# Calculated ionisation energy and minimum direct gap for films that contain cadmium

Calculated values of ionisation energy and minimum direct gap follow for 7 films that contain cadmium. Method: r2SCAN. Program: VASP 6.6.1. The crystal structures were relaxed beforehand with PBEsol.

```
crystal            crystal structure                    film  ionisation energy (eV)  minimum direct gap (eV)
SrCd2Sb2(11-20)                    –  9 Å, Sb at the surface                   4.108                      1.0
CdHgTeS(11-20)                   R3m                   8.7 Å                   5.586                      1.2
Rb2CdCl4(100)                 I4/mmm                   5.2 Å                   6.682                      4.7
MgCd3Te2S2(11-20)                R3m                   4.3 Å                   6.002                      2.7
CdHg2Te2S(010)                     –  14 Å, S at the surface                   5.445                      0.4
Cd2HgSe2S(100)                  Imm2                   6.4 Å                   5.764                      1.5
Cd5SeS4(100)                    Imm2                   8.3 Å                   6.193                      2.1
```

Crystals with a larger minimum direct gap mostly have a higher ionisation energy as well. SrCd2Sb2(11-20) and CdHg2Te2S(010) do not fit. With 1.0 eV against 0.4 eV, SrCd2Sb2(11-20) has the larger minimum direct gap. Its ionisation energy, 4.108 eV, is nonetheless lower than that of CdHg2Te2S(010), 5.445 eV. Rb2CdCl4(100) has the largest minimum direct gap in the table, at 4.7 eV. CdHg2Te2S(010) has the smallest, at 0.4 eV.